**Computed ionisation energy, band gap and electron affinity of films with (11-20) faces**

Calculations with HSE06+D3(BJ) in VASP 6.6.1 were carried out for 11 films with (11-20) faces. The table lists the resulting ionisation energy, band gap and electron affinity. All calculations used structures previously relaxed at the PBEsol level.

```
crystal            crystal structure                    film  ionisation energy (eV)  band gap (eV)  electron affinity (eV)
In2B2SbP3(11-20)                   –  7 Å, Sb at the surface                     5.0           0.99                    4.05
InN(11-20)                  wurtzite                   7.1 Å                     5.9           1.28                    4.62
Ga3AlAs4(11-20)                 P3m1                   6.0 Å                     5.8           1.48                    4.28
AlGa2InSb4(11-20)               P3m1                   8.8 Å                     5.2           1.52                    3.70
GaInSb2(11-20)                   R3m                   4.5 Å                     5.2           1.67                    3.53
Al4C3(11-20)                    R-3m                   8.3 Å                     5.2           1.68                    3.54
LiInTe2(11-20)                  P3m1                   6.8 Å                     6.0           2.02                    3.95
Al2PN(11-20)                     R3m                   6.9 Å                     5.7           2.23                    3.50
AlGaSbP(11-20)                  P3m1                   4.1 Å                     5.9           2.26                    3.62
CdZnS2(11-20)                   P3m1                   5.9 Å                     6.8           3.42                    3.34
MgO(11-20)                  wurtzite                   5.0 Å                     6.5           4.23                    2.24
```

The electron affinity was largest for InN(11-20) (4.62 eV) and smallest for MgO(11-20) (2.24 eV). A larger band gap mostly went together with a smaller electron affinity.

Against the tendency, LiInTe2(11-20) shows a larger band gap than GaInSb2(11-20) (2.02 eV vs. 1.67 eV), while its electron affinity is larger (3.95 eV vs. 3.53 eV). A mean electron affinity of 3.97 eV was found for the 5 crystals that contain indium, compared with 3.42 eV for the remainder.